Listed here are 8 films with (11-20) faces that contain nitrogen with their work function and mean nearest-neighbour distance. I obtained every value from LDA calculations run in the unnamed plane-wave code.

```
crystal           crystal structure   film  work function (eV)  mean nearest-neighbour distance (Å)
NbN(11-20)                  WC type  7.3 Å                4.30                               2.1193
HfWN2(11-20)                  P-6m2  8.7 Å                4.45                               2.0968
HfTiTaN3(11-20)                P3m1  4.6 Å                3.99                               2.0792
WMoN2(11-20)                   P3m1  7.0 Å                4.71                               2.0759
MoN(11-20)                 P6_3/mmc  4.2 Å                4.34                               2.0437
TiMo3C2N2(11-20)              P-3m1  4.3 Å                4.20                               2.0277
VMoN2(11-20)               P6_3/mmc  5.6 Å                4.26                               1.9599
MnMoN2(11-20)              P6_3/mmc  4.2 Å                4.57                               1.9275
```

At the top end of work function is WMoN2(11-20) with 4.71 eV. At the bottom end is HfTiTaN3(11-20) with 3.99 eV. Sorting by work function does not bring the mean nearest-neighbour distance into any clear order.